Results for films with (11-20) faces: band gap and mean nearest-neighbour distance

This table collects the band gap and mean nearest-neighbour distance of 12 films with (11-20) faces. Each value was calculated in VASP with PBE.

```
crystal         crystal structure                    film  band gap (eV)  mean nearest-neighbour distance (Å)
MgPb(11-20)                  R-3m                   8.9 Å            0.0                               3.1138
BiSb(11-20)                   R3m                   6.7 Å            0.3                               2.8805
MnCdTe2(11-20)              P-3m1                   8.5 Å            0.2                               2.8729
Ag3Au(11-20)                 R-3m                   8.8 Å            0.0                               2.8536
InSb(11-20)              wurtzite                  11.7 Å            0.7                               2.8525
AgAu(11-20)               WC type                   7.3 Å            0.0                               2.8122
Ti(11-20)                     hcp                  10.3 Å            0.0                               2.7722
Cu2Ag3(11-20)                   –  7 Å, Cu at the surface            0.0                               2.5804
NiRu(11-20)                  R-3m                   5.2 Å            0.0                               2.4756
AlCo(11-20)                  R-3m                   5.4 Å            0.0                               2.4115
Mo3P2C(11-20)                   –  10 Å, C at the surface            0.0                               2.2846
MgZnO2(11-20)               P-6m2                   5.3 Å            1.3                               1.9793
```

The largest mean nearest-neighbour distance in the table belongs to MgPb(11-20) (3.1138 Å), the smallest to MgZnO2(11-20) (1.9793 Å). No clear trend connects the band gap with the mean nearest-neighbour distance among these crystals.